# Minimum direct gap and ionisation energy of films that contain bromine

Below are 6 films that contain bromine. The columns give their minimum direct gap and ionisation energy. These values come from MS2 calculations in GPAW 26.7.0. All structures had been relaxed with PBEsol before this step.

```
crystal,crystal structure,film,minimum direct gap (eV),ionisation energy (eV)
Ge3Br(111),–,"10 Å, H-capped, Br at the surface",0.625,5.666
CsRbSiI5Br(010),Imm2,4.0 Å,1.490,5.707
Li2IBr(11-20),–,"8 Å, I at the surface",5.308,7.043
Li2BrF(11-20),–,"8 Å, F at the surface",5.459,6.599
LiBr(11-20),–,"8 Å, Br at the surface",5.823,7.490
Li2BrCl(11-20),–,"8 Å, Cl at the surface",6.068,7.519
```

The ionisation energy mostly grows with the minimum direct gap. A few crystals may break this pattern. Li2BrF(11-20) and Li2IBr(11-20) go against this tendency. Li2BrF(11-20) has the larger minimum direct gap, 5.459 eV against 5.308 eV. Yet its ionisation energy is lower, 6.599 eV against 7.043 eV. The highest ionisation energy belongs to Li2BrCl(11-20), with 7.519 eV. The lowest belongs to Ge3Br(111), with 5.666 eV.